### Sheets that contain sulfur compared by layer spacing and electron affinity

Using Quantum ESPRESSO 7.5, the layer spacing and electron affinity of 7 sheets that contain sulfur were calculated with LDA. The results are set out in the table below.

| crystal | form | layer spacing (Å) | electron affinity (eV) |
|---|---|---|---|
| WS2 | 4 layers | 6.0748 | 4.3 |
| MoS2 | 3 layers | 6.0293 | 4.6 |
| PtS2 | 4 layers | 4.5531 | 5.1 |
| SiS2 | 2 layers | 5.7242 | 5.3 |
| ZrSeS | 2 layers | 5.8884 | 5.4 |
| HfS2 | parallel, S over S | 6.2649 | 5.5 |
| ZrS2 | 3 layers | 5.6447 | 5.6 |

The layer spacing ranges from 4.5531 Å for PtS2 to 6.2649 Å for HfS2. Knowing the electron affinity of a crystal in this table tells us little about its layer spacing.